## A comparison of effective hole mass, static permittivity, minimum optical phonon frequency and electronic permittivity across crystals of three elements

Calculations with PBEsol in VASP provide the effective hole mass, static permittivity, minimum optical phonon frequency and electronic permittivity of 7 crystals of three elements, which are set out in the table below.

```
crystal	structure	hole mass (mₑ)	static relative permittivity	min. optical phonon at Γ (cm⁻¹)	electronic relative permittivity
TaBO4	I4_1/amd	1.87	14.3	153	5.2
Mg2ZnO3	C2/m	1.43	13.8	135	3.8
HfSn3O8	P2	2.42	14.6	120	4.6
YAlO3	P6_3/mmc	1.16	15.7	112	3.8
TiGe3O8	Immm	1.45	26.4	92	5.2
Mg6ZnO7	R-3m	1.60	11.6	92	3.4
Cs3As5O9	P31m	1.70	7.7	-29	3.2
```

There is a general tendency for the electronic permittivity to increase along with the static permittivity: a higher static permittivity usually goes together with a higher electronic permittivity. YAlO3 runs against this tendency: its static permittivity of 15.7 is higher than that of TaBO4 (14.3), yet its electronic permittivity, 3.8, is lower than the 5.2 found for TaBO4. Of all the crystals listed, TiGe3O8 shows the highest static permittivity (26.4), while the lowest static permittivity belongs to Cs3As5O9 (7.7). Where the table of phonon frequencies contains a negative value, this stands for an imaginary frequency. A structure with such a mode is not stable in the form in which it was calculated.